### Computed values for crystals of three elements: shear modulus and formation energy

Calculations with LDA in CP2K 2026.2 give the shear modulus and formation energy of the 14 crystals of three elements listed in the table below.

| crystal | structure | shear modulus (GPa) | formation energy (eV/atom) |
|---|---|---|---|
| MgGeN2 | R3m | 77.40 | -0.66 |
| MgZnSe2 | P3m1 | 20.63 | -0.90 |
| GaIn3Se4 | P3m1 | 15.31 | -0.49 |
| MgSnO3 | R-3 | 85.62 | -2.28 |
| SiGe4Sn3 | P-43m | 41.89 | 0.06 |
| In3Sb2P | Imm2 | 25.52 | -0.12 |
| ZrSeS | P-3m1 | 27.72 | -1.58 |
| SnSeS | P-3m1 | 23.31 | -0.40 |
| GaSBr | Pmmn | 22.62 | -0.89 |
| Ca3PCl3 | Pm-3m | 31.56 | -2.21 |
| ScAl3N4 | Pm-3m | 206.07 | -1.69 |
| Cs4TiSe4 | P-43m | 7.68 | -1.23 |
| GaAlSb2 | Pmn2_1 | 32.81 | -0.16 |
| B4Sb3As | P-43m | 100.51 | 0.31 |

In this set of crystals, knowing the shear modulus tells us little about the formation energy. The two show no clear connection. The shear modulus spans a range from 7.68 GPa for Cs4TiSe4 up to 206.07 GPa for ScAl3N4. If we separate the 5 crystals that contain selenium from the rest, the mean shear modulus is 18.93 GPa in the first group and 69.33 GPa in the second.